**Computed volume per atom, elastic constant C11 and Young's modulus for a set of crystals that contain thallium**

Below are 8 crystals that contain thallium with their volume per atom, elastic constant C11 and Young's modulus. Every value comes from a PBE calculation in VASP.

```
crystal            structure  volume per atom (Å³)  C11 (GPa)  Young's modulus (GPa)
TlSbO3                   R-3                20.247        118                  32.27
Tl2SnAs2S6               P-3                27.018         67                  30.17
MgTlH3      cubic perovskite                13.177         66                  68.72
TlBiTe2                 R-3m                36.259         57                  43.02
TlPbI3      cubic perovskite                51.105         37                  14.27
GaTlTe2               I4/mcm                32.348         31                  29.53
CsTlI2                P4/mmm                44.784         26                  12.30
Tl2Te5                  I4/m                37.725         23                  14.32
```

The largest volume per atom belongs to TlPbI3 (51.105 Å³), the smallest volume per atom to MgTlH3 (13.177 Å³). As a rule, though not without exceptions, a larger volume per atom goes with a lower Young's modulus in this table. The tendency does not hold for TlBiTe2 and Tl2SnAs2S6. The volume per atom of TlBiTe2 is larger (36.259 Å³ against 27.018 Å³), but its Young's modulus is higher (43.02 GPa against 30.17 GPa).